# Maximum shift of a host atom, defect formation energy and density of states near the Fermi level of point defects in crystals that contain platinum

The table lists the maximum shift of a host atom, defect formation energy and density of states near the Fermi level of 15 point defects in crystals that contain platinum, calculated with PBEsol in the unnamed code.

| crystal | crystal structure | defect | max. shift of a host atom (Å) | defect formation energy (eV) | DOS within 0.4 eV of the Fermi level (states/eV per atom) |
|---|---|---|---|---|---|
| YGa3Pt | I-4m2 | Ga vacancy (4-fold site), cell of 24 atoms | 0.643 | 0.474 | 0.47 |
| Ni2Pd3PtSi3 | Amm2 | Si-on-Ni antisite, cell of 36 atoms | 0.263 | 2.365 | 0.24 |
| PtSn4 | Ccce | Sn vacancy, cell of 29 atoms | 0.235 | 1.201 | 0.39 |
| Pt4Si3Ge | Pm | H interstitial, cell of 33 atoms | 0.233 | 1.291 | 0.26 |
| La2AuPt3Si4 | Amm2 | N interstitial, cell of 31 atoms | 0.205 | 0.182 | 0.39 |
| CoPt3Si2Ge2 | Pm | Co-on-Si antisite (6-fold site), cell of 32 atoms | 0.205 | 2.616 | 0.39 |
| SrPt3P | P4/nmm | Sr vacancy, cell of 29 atoms | 0.195 | 3.995 | 0.40 |
| Ti4Ni3PtSi4 | Pm | Ni vacancy (site 1 of 3), cell of 23 atoms | 0.180 | 2.510 | 0.59 |
| Zr3TiPt4Si4 | Pm | Si-on-Pt antisite (site 1 of 4), cell of 24 atoms | 0.175 | 2.099 | 0.43 |
| La8Pt5Ir | I-4 | Ir-on-Pt antisite (site 2 of 2), cell of 28 atoms | 0.081 | 0.709 | 0.82 |
| Pt2SiGe | Pm | Ge-on-Si antisite (site 4 of 4), cell of 32 atoms | 0.080 | 0.463 | 0.26 |
| Pt | fcc | Pt vacancy, cell of 26 atoms | 0.060 | 0.911 | 1.44 |
| Pt4Os | R-3m | Pt vacancy (next to 12 Pt), cell of 34 atoms | 0.057 | 1.150 | 1.13 |
| Co2NiPt | Pmmm | H interstitial, cell of 33 atoms | 0.056 | 0.259 | 1.12 |
| CoCuPt2 | Pmmm | Cu vacancy, cell of 31 atoms | 0.039 | 1.411 | 0.98 |

As a rule, a higher density of states near the Fermi level goes with a smaller maximum shift of a host atom, though not in every case. Compare the Ga vacancy in YGa3Pt with the Ge-on-Si antisite in Pt2SiGe: density of states near the Fermi level 0.47 states/eV per atom against 0.26 states/eV per atom, maximum shift of a host atom 0.643 Å against 0.080 Å. The density of states near the Fermi level of the Ga vacancy in YGa3Pt is higher, yet its maximum shift of a host atom is larger.

Convention: defects are neutral, and the reference for added or removed atoms is the pure elements.